### Results for point defects in crystals that contain selenium: defect formation energy and maximum shift of a host atom

This table collects calculated defect formation energy and maximum shift of a host atom for 12 point defects in crystals that contain selenium, obtained with SevenNet-0+D3(BJ) in SevenNet 0.13.0.

| crystal | crystal structure | defect | defect formation energy (eV) | max. shift of a host atom (Å) |
|---|---|---|---|---|
| WMoTe2Se2 | P3m1 | Cu interstitial, cell of 25 atoms | 0.9 | 0.17 |
| InSe | P-6m2 | O interstitial, cell of 33 atoms | -1.7 | 0.41 |
| In2SeS | P-3m1 | S vacancy, −1.5% biaxial strain in the (0001) plane, cell of 31 atoms | 2.1 | 0.16 |
| W4Se3S5 | Cm | S-on-Se antisite (site 3 of 3), cell of 24 atoms | -0.6 | 0.06 |
| Bi4Sb2Te5Se | P3m1 | Sb-on-Bi antisite (site 3 of 4), cell of 36 atoms | 0.3 | 0.06 |
| Zr2SeS3 | P3m1 | Se vacancy, cell of 23 atoms | 2.6 | 0.09 |
| W2Mo2SeS7 | Cm | Se-on-W antisite (next to 6 S), cell of 24 atoms | 4.2 | 0.10 |
| Ga2SeS | P3m1 | Se-on-S antisite (site 2 of 4), cell of 48 atoms | 0.3 | 0.05 |
| GaIn3Se4 | P3m1 | Ga vacancy, cell of 31 atoms | 1.5 | 1.14 |
| Cd3Hg3TeSe5 | P3m1 | Se interstitial, cell of 37 atoms | 0.4 | 1.08 |
| Ga4Se3S | P3m1 | S-on-Se antisite (site 2 of 3), cell of 32 atoms | -0.3 | 0.03 |
| ZrSe2 | CdI2 type | F interstitial, cell of 25 atoms | -1.7 | 0.62 |

No clear tendency links the maximum shift of a host atom of these crystals to their defect formation energy.

Neutral defects are assumed throughout, and atoms are exchanged with the pure elements in computing their energies.